Data set of films with (11-20) faces: net spin moment per atom and mean nearest-neighbour distance

Each row of the table is one of 8 films with (11-20) faces, and the columns give its net spin moment per atom and mean nearest-neighbour distance. The numbers were calculated in VASP with PBE.

```
crystal          crystal structure                    film  net moment per atom (μB)  mean nearest-neighbour distance (Å)
NiPd(11-20)                   R-3m                   5.4 Å                      0.57                                 2.49
MnNiAs2(11-20)                   –  7 Å, Mn at the surface                      0.59                                 2.42
Ni(11-20)                      hcp                   5.0 Å                      0.70                                 2.40
EuAl2Si2(11-20)              P-3m1                   4.2 Å                      1.40                                 2.59
MnSb(11-20)              NiAs type                   4.1 Å                      1.52                                 2.65
DyGa2(11-20)                P6/mmm                   4.3 Å                      1.53                                 2.74
FePd(11-20)                   R-3m                   8.2 Å                      1.66                                 2.56
MnTe(11-20)              NiAs type                   4.2 Å                      2.24                                 2.78
```

Of the crystals listed, MnTe(11-20) has the largest net spin moment per atom (2.24 μB) and NiPd(11-20) the smallest (0.57 μB). Across the table, a larger net spin moment per atom tends to go with a larger mean nearest-neighbour distance.

Ni(11-20) and NiPd(11-20) are an example where the tendency fails: the net spin moment per atom of Ni(11-20) is larger (0.70 μB against 0.57 μB), and still its mean nearest-neighbour distance, 2.40 Å, is smaller than the 2.49 Å found for NiPd(11-20). On average, the net spin moment per atom is 0.62 μB for the 3 crystals that contain nickel, and 1.67 μB for the rest.